### Films that contain gallium: electron affinity, ionisation energy, surface energy and minimum direct gap

This table holds calculated values of electron affinity, ionisation energy, surface energy and minimum direct gap for 8 films that contain gallium. The calculations used PBE and were run in VASP.

| crystal | crystal structure | film | electron affinity (eV) | ionisation energy (eV) | surface energy (J/m²) | minimum direct gap (eV) |
|---|---|---|---|---|---|---|
| Ga2O3(11-20) | R-3 | 5.1 Å | 5.08 | 7.18 | 0.97 | 2.2 |
| GaN(110) | zinc blende | 9.7 Å | 4.30 | 5.76 | 1.70 | 1.5 |
| NaGaSe2(101) | I4/mcm | 9.9 Å | 3.46 | 5.37 | 0.38 | 2.0 |
| AlGaIn2As4(010) | Cm | 8.4 Å | 3.96 | 5.04 | 0.50 | 1.1 |
| AlGa2SbAs2(11-20) | P3m1 | 6.3 Å | 4.72 | 4.98 | 0.55 | 0.4 |
| Ga4SbAsP2(11-20) | R3m | 8.1 Å | 3.92 | 4.96 | 0.49 | 1.3 |
| Ga2InAs3(11-20) | P3m1 | 8.3 Å | 3.97 | 4.95 | 0.46 | 1.0 |
| Ga3SbAs2(010) | Imm2 | 18.8 Å | 4.22 | 4.56 | 0.56 | 0.3 |

No crystal in the table exceeds the electron affinity of Ga2O3(11-20), and none falls below that of NaGaSe2(101). As the surface energy grows, the electron affinity tends to grow with it, though not in every case. GaN(110) and Ga2O3(11-20) go against this tendency. GaN(110) has the higher surface energy (1.70 J/m² against 0.97 J/m²), yet its electron affinity, 4.30 eV, is smaller than that of Ga2O3(11-20), 5.08 eV.